**Values of density, volume per atom and lattice parameter c in crystals with the rutile structure**

For 16 crystals with the rutile structure I have put together the density, volume per atom and lattice parameter c below. None of these numbers are measured. They come from PET-OMat-S+D3(BJ) calculations run in UPET.

| crystal | density (g/cm³) | volume per atom (Å³) | c (Å) |
|---|---|---|---|
| SnSe2 | 5.532 | 27.68 | 4.0374 |
| SiSe2 | 4.914 | 20.95 | 3.5894 |
| Na2S | 1.625 | 26.59 | 4.3517 |
| MgF2 | 3.104 | 11.11 | 3.0786 |
| SI2 | 4.224 | 37.46 | 3.7028 |
| Li2S | 1.496 | 17.00 | 3.8479 |
| Se2C | 3.139 | 29.96 | 5.8638 |
| Te2C | 4.297 | 34.42 | 5.8894 |
| SiS2 | 3.013 | 16.94 | 3.3420 |
| CS2 | 1.580 | 26.66 | 5.8252 |
| SiO2 | 4.208 | 7.90 | 2.6822 |
| HfSe2 | 7.291 | 25.54 | 3.7905 |
| HgF2 | 7.649 | 17.27 | 4.0676 |
| HfO2 | 9.296 | 12.53 | 3.2136 |
| Cs2S | 3.074 | 53.63 | 5.5053 |
| SnO2 | 6.717 | 12.42 | 3.2298 |

Of the crystals in the table, Cs2S has the largest volume per atom (53.63 Å³) and SiO2 the smallest volume per atom (7.90 Å³). As a rough guide, the crystals whose volume per atom is larger are mostly also the ones whose lattice parameter c is larger. The tendency does not hold for SI2 and Na2S. Although SI2 has a larger volume per atom (37.46 Å³ against 26.59 Å³), its lattice parameter c (3.7028 Å) is smaller than that of Na2S (4.3517 Å). The volume per atom is almost identical for Na2S and CS2, at 26.59 Å³ and 26.66 Å³. Their lattice parameter c is not: 4.3517 Å for Na2S and 5.8252 Å for CS2.